For 13 point defects in crystals that contain carbon, I calculated the outward shift of the neighbours, defect formation energy and maximum shift of a host atom with MACE-MPA-0 as implemented in MACE 0.3.16. The results are collected in the following table.

| crystal | crystal structure | defect | mean outward shift of neighbours (Å) | defect formation energy (eV) | max. shift of a host atom (Å) |
|---|---|---|---|---|---|
| SiPbC2 | P-4m2 | Si vacancy, cell of 31 atoms | 0.373 | 6.407 | 0.373 |
| SiC | P6_3mc | Si vacancy (site 2 of 3), cell of 47 atoms | 0.166 | 6.203 | 0.216 |
| HfC | rock salt | Hf vacancy, cell of 31 atoms | 0.093 | 5.985 | 0.093 |
| LaC2 | I4/mmm | La vacancy, cell of 23 atoms | 0.051 | 5.002 | 0.067 |
| ZrHf3CN3 | I4mm | Hf vacancy (next to 2 C and 4 N), cell of 31 atoms | 0.079 | 3.769 | 0.111 |
| Re2C | P6_3/mmc | Re vacancy, cell of 23 atoms | 0.017 | 3.323 | 0.128 |
| Ta2WMoC4 | Amm2 | C vacancy (next to 1 Mo, 3 Ta and 2 W), cell of 23 atoms | 0.009 | 1.249 | 0.053 |
| NbWCN | Pmm2 | C-on-N antisite, cell of 32 atoms | −0.001 | 1.064 | 0.016 |
| Ge3C | R3m | Ge-on-C antisite, cell of 28 atoms | 0.315 | 0.899 | 0.333 |
| Hf2Ti2CN3 | R-3m | Ti-on-Hf antisite, cell of 32 atoms | −0.026 | 0.093 | 0.035 |
| HfNbC2 | P4/mmm | Hf-on-Nb antisite, cell of 32 atoms | 0.021 | −0.898 | 0.024 |
| Sc2SeC | R3m | Sc vacancy (3-fold site), cell of 27 atoms | 1.947 | −1.360 | 2.487 |
| SiGe4C | P3m1 | Si-on-C antisite, cell of 24 atoms | 0.356 | −1.543 | 0.356 |

Of the crystals in the table, the Sc vacancy in Sc2SeC has the largest maximum shift of a host atom (2.487 Å) and the C-on-N antisite in NbWCN the smallest (0.016 Å). As a rule, though with some exceptions, I find a larger outward shift of the neighbours for crystals whose maximum shift of a host atom is larger. For the Re vacancy in Re2C and the Hf vacancy in HfC, the trend is reversed: the Re vacancy in Re2C has the larger maximum shift of a host atom of the two (0.128 Å and 0.093 Å), but the outward shift of the neighbours of the Re vacancy in Re2C (0.017 Å) is smaller than that of the Hf vacancy in HfC (0.093 Å).